Formation energy, bulk modulus, volume per atom and Young's modulus of crystals that contain niobium

Here are 11 crystals that contain niobium with their formation energy, bulk modulus, volume per atom and Young's modulus. The values come from PET-OMAD-S calculations run in UPET.

```
crystal,structure,formation energy (eV/atom),bulk modulus (GPa),volume per atom (Å³),Young's modulus (GPa)
Nb3VC2N2,R3m,-0.870,287.61,10.28,333.33
Ta2NbCN2,P3m1,-1.033,295.64,10.86,443.95
ScNbSn4,F222,-0.339,91.06,21.32,125.29
TaNb5P6,Pmm2,-1.083,178.38,15.52,257.73
NbAuN2,R-3m,-0.453,204.85,13.02,153.88
TaNb2C3,I4/mmm,-0.653,287.06,11.00,375.93
Ti2NbAl5,Pmm2,-0.387,112.88,15.75,177.69
NbGe2,Cmcm,-0.302,134.03,16.23,134.54
Ti2TaNbAl4,I4/mmm,-0.326,126.51,16.09,156.12
Nb2MoCN2,P3m1,-0.733,276.82,10.52,175.76
NbRe2WP4,Pmm2,-0.524,223.39,14.28,232.43
```

- The formation energy runs from -1.083 eV/atom for TaNb5P6 up to -0.302 eV/atom for NbGe2.
- Young's modulus and formation energy tend to move in opposite directions here. The crystals with a higher Young's modulus mostly show a lower formation energy.
- This does not hold for TaNb2C3 and TaNb5P6, though: the Young's modulus of TaNb2C3 is higher (375.93 GPa compared with 257.73 GPa), yet its formation energy is higher than that of TaNb5P6 (-0.653 eV/atom compared with -1.083 eV/atom).